Calculated density and mean nearest-neighbour distance of crystals of space group Pm

Calculations with SevenNet-l3i5+D3(BJ) in SevenNet were carried out for 14 crystals of space group Pm. The table gives the resulting density and mean nearest-neighbour distance. The mean atomic mass is not a product of the calculations. It is fixed by the chemical formula.

```
crystal       density (g/cm³)  mean atomic mass (u)  mean nearest-neighbour distance (Å)
Bi2SeS2                  7.12                   112                                2.794
La2LuScO6                6.84                    59                                2.186
BaPbIClF2                5.97                    91                                2.804
La2Y2N3F3                5.75                    55                                2.341
Ga3AlN4                  5.41                    37                                1.921
Mg4ZnCdO6                5.07                    31                                2.119
SiGe5N8                  4.93                    36                                1.811
MgZn3O4                  4.88                    36                                1.981
Al2In2Sb2AsP             4.66                    79                                2.513
ScAl2InN4                4.51                    34                                1.941
Zr2HfTiO8                3.68                    45                                1.942
CsNaH2O2                 2.92                    32                                1.504
RbNaH2O2                 2.49                    24                                1.486
KNaH2O2                  2.00                    16                                1.468
```

On the whole, the mean nearest-neighbour distance is larger where the density is higher, though the tendency is not strict. The tendency does not hold for Ga3AlN4 and Al2In2Sb2AsP. Although the density of Ga3AlN4 is higher (5.41 g/cm³, compared with 4.66 g/cm³), its mean nearest-neighbour distance of 1.921 Å is smaller than the 2.513 Å of Al2In2Sb2AsP. Another exception concerns SiGe5N8 and Zr2HfTiO8. Of the two, SiGe5N8 has the higher density, 4.93 g/cm³ as opposed to 3.68 g/cm³. Its mean nearest-neighbour distance, however, is smaller than that of Zr2HfTiO8, at 1.811 Å against 1.942 Å. The 3 crystals that contain sodium have a mean density of 2.47 g/cm³, the remaining ones a mean of 5.35 g/cm³. For KNaH2O2 2.00 g/cm³, RbNaH2O2 2.49 g/cm³, CsNaH2O2 2.92 g/cm³, which differ only by one element taken down its group, the density rises from each member to the next.